Using PBE in VASP, we computed the change in volume per atom and distance to the site's neighbours of 16 zinc-doped crystals that contain nitrogen. The table summarizes what came out.

<table>
<tr><th>crystal</th><th>crystal structure</th><th>defect</th><th>change in volume (%)</th><th>mean distance to neighbours (Å)</th></tr>
<tr><td>GaAl3N4</td><td>Pmc2_1</td><td>Zn-doped, cell of 32 atoms</td><td>1.05</td><td>2.03</td></tr>
<tr><td>Al5InN6</td><td>P31m</td><td>Zn-doped, cell of 36 atoms</td><td>0.95</td><td>2.06</td></tr>
<tr><td>Sc2GaInN4</td><td>P2/m</td><td>Zn-doped, cell of 32 atoms</td><td>0.46</td><td>2.31</td></tr>
<tr><td>GaIn3N4</td><td>P-43m</td><td>Zn-doped, cell of 32 atoms</td><td>0.42</td><td>2.08</td></tr>
<tr><td>ScGaInN3</td><td>P3m1</td><td>Zn-doped, cell of 24 atoms</td><td>0.41</td><td>2.11</td></tr>
<tr><td>GaAlN2</td><td>P3m1</td><td>Zn-doped, cell of 36 atoms</td><td>0.31</td><td>2.03</td></tr>
<tr><td>Al2GaN3</td><td>P6_3mc</td><td>Zn-doped, cell of 48 atoms</td><td>0.18</td><td>2.01</td></tr>
<tr><td>NaLiN2O6</td><td>R-3</td><td>Zn-doped, cell of 40 atoms</td><td>0.11</td><td>2.15</td></tr>
<tr><td>Al2PN</td><td>P3m1</td><td>Zn-doped, cell of 36 atoms</td><td>0.07</td><td>2.27</td></tr>
<tr><td>AlGa2PN2</td><td>Cm</td><td>Zn-doped, cell of 24 atoms</td><td>-0.70</td><td>2.18</td></tr>
<tr><td>Al2Ga2AsN3</td><td>P3m1</td><td>Zn-doped, cell of 32 atoms</td><td>-0.80</td><td>2.08</td></tr>
<tr><td>YSc2InN4</td><td>I-4m2</td><td>Zn-doped, cell of 32 atoms</td><td>-0.93</td><td>2.37</td></tr>
<tr><td>ScInN2</td><td>P-3m1</td><td>Zn-doped, cell of 36 atoms</td><td>-0.93</td><td>2.32</td></tr>
<tr><td>Sc3InN4</td><td>Pmmm</td><td>Zn-doped, cell of 32 atoms</td><td>-1.20</td><td>2.30</td></tr>
<tr><td>Ga3InN4</td><td>P-43m</td><td>Zn-doped, cell of 32 atoms</td><td>-1.80</td><td>2.03</td></tr>
<tr><td>Al2GaInN4</td><td>R3m</td><td>Zn-doped, cell of 32 atoms</td><td>-2.12</td><td>2.02</td></tr>
</table>

In this table, distance to the site's neighbours and change in volume per atom show no clear relation to each other.